## Computed Poisson's ratio, elastic constant C12, transverse speed of sound and basal-plane product of resistivity and mean free path for crystals that contain ruthenium

Listed below are 9 crystals that contain ruthenium together with their Poisson's ratio, elastic constant C12, transverse speed of sound and basal-plane product of resistivity and mean free path. These quantities were computed at the r2SCAN level, and the unnamed code was used for all calculations.

| crystal | Poisson's ratio | C12 (GPa) | transverse speed of sound (km/s) | basal-plane product of resistivity and mean free path (×10⁻¹⁶ Ω m²) |
|---|---|---|---|---|
| Ru2SiGe (P4/mmm) | 0.326 | 137.88 | 3.2 | 14.71 |
| Al2CuRu (P4/mmm) | 0.263 | 126.43 | 3.8 | 11.81 |
| AlCuRu2 (I-4m2) | 0.363 | 176.27 | 2.7 | 8.71 |
| AlRu (CsCl type) | 0.273 | 157.36 | 3.8 | 5.55 |
| Al3CoNiRu (P4mm) | 0.241 | 130.79 | 4.2 | 13.36 |
| AgRh2Ru (P3m1) | 0.343 | 156.44 | 2.5 | 5.48 |
| NiAgRu2 (P4/mmm) | 0.344 | 209.82 | 2.7 | 4.98 |
| TaRhRu2 (P4/mmm) | 0.287 | 235.11 | 3.2 | 5.79 |
| Ti2RuMo (P4/mmm) | 0.327 | 156.18 | 3.1 | 6.33 |

The smallest basal-plane product of resistivity and mean free path is obtained for NiAgRu2, with 4.98 ×10⁻¹⁶ Ω m², and the largest for Ru2SiGe, with 14.71 ×10⁻¹⁶ Ω m². In most cases, the basal-plane product of resistivity and mean free path is smaller where the elastic constant C12 is higher. Contrary to this tendency, Ru2SiGe has a higher elastic constant C12 than Al2CuRu (137.88 GPa against 126.43 GPa), while its basal-plane product of resistivity and mean free path is larger (14.71 ×10⁻¹⁶ Ω m² against 11.81 ×10⁻¹⁶ Ω m²).